### Films with (101) faces, calculated work function and mean nearest-neighbour distance

Below are calculated values of the work function and mean nearest-neighbour distance for 11 films with (101) faces. The method throughout was PBE, run in VASP 6.6.1.

\begin{tabular}{lrrrr}
\hline
crystal & crystal structure & film & work function (eV) & mean nearest-neighbour distance (Å) \\
\hline
CoPt(101) & P4/mmm & 8.7 Å & 5.170 & 2.567 \\
ZnIr2B2(101) & I4/mmm & 5.8 Å & 4.586 & 2.170 \\
CaFe2SbP(101) & – & 7 Å, Sb at the surface & 4.559 & 2.406 \\
TiSb2(101) & I4/mcm & 11.0 Å & 4.231 & 2.822 \\
CoSn2(101) & I4/mcm & 6.2 Å & 4.229 & 2.611 \\
LaCo2Ge2(101) & I4/mmm & 3.8 Å & 4.216 & 2.277 \\
Ta2Si(101) & I4/mcm & 3.9 Å & 4.159 & 2.597 \\
Sn(101) & I4/mmm & 11.0 Å & 4.055 & 3.267 \\
Nb2WMo2(101) & I4/mmm & 9.4 Å & 3.562 & 2.655 \\
Li4WO4(101) & I4/m & 11.7 Å & 3.015 & 1.914 \\
Ce2BiO2(101) & I4/mmm & 3.9 Å & 2.595 & 2.403 \\
\hline
\end{tabular}

Mean nearest-neighbour distance runs from 1.914 Å for Li4WO4(101) up to 3.267 Å for Sn(101). Sorting by mean nearest-neighbour distance does not bring the work function into any recognisable order here. Mean nearest-neighbour distance hardly separates CaFe2SbP(101) from Ce2BiO2(101) (2.406 Å and 2.403 Å), whereas work function does so clearly (4.559 eV and 2.595 eV).